### Table of density and mean nearest-neighbour distance for crystals of three elements

For 18 crystals of three elements, the density and mean nearest-neighbour distance were calculated at the MACE-MPA-0+D3(BJ) level using MACE 0.3.16. The results are collected in the following table. The mean atomic mass column is derived from the formula of each crystal, not calculated.

```
crystal   structure  density (g/cm³)  mean nearest-neighbour distance (Å)  mean atomic mass (u)
TiSi2O6          C2             2.56                                 1.65                    22
Si2SnO6        C222             3.08                                 1.66                    30
ZnWO4         F-43m             3.21                                 1.83                    52
Al2SbP         P3m1             3.55                                 2.44                    52
BaNaP         P-62m             3.87                                 3.07                    64
ScAlO3          R32             3.93                                 1.96                    24
ScAlO3          R3c             4.07                                 1.92                    24
LiMnO2          P-1             4.08                                 2.00                    23
Zr3GeO8        C222             4.79                                 2.00                    40
Zr4As4C      I4/mmm             4.91                                 2.49                    75
MgCdO2        P-4m2             4.97                                 2.04                    42
MnGa2O4      spinel             5.51                                 2.03                    37
Sr2SnO4      I4/mmm             5.67                                 2.15                    51
ZrPtS4        P-3m1             5.76                                 2.48                    69
ScSbTe3        P2/m             5.98                                 2.91                   110
HfTiO4       I4_1md             6.99                                 1.97                    48
YTaO4          C2/c             7.44                                 1.98                    56
Bi2Te2Se        R3m             7.78                                 3.02                   150
```

Reading down the mean nearest-neighbour distance column, the largest value is that of BaNaP, 3.07 Å, and the smallest value is that of TiSi2O6, 1.65 Å. In general, the higher the mean atomic mass, the larger the mean nearest-neighbour distance, although the trend is not strict. The trend does not hold for every pair. ZnWO4 has the higher mean atomic mass (52 u against 23 u), yet its mean nearest-neighbour distance is smaller than that of LiMnO2 (1.83 Å against 2.00 Å). Another counterexample follows from the values for YTaO4 and MgCdO2. The mean atomic mass is 56 u for YTaO4 and 42 u for MgCdO2, and the mean nearest-neighbour distance is 1.98 Å for YTaO4 and 2.04 Å for MgCdO2, so YTaO4 has the higher mean atomic mass but its mean nearest-neighbour distance is smaller.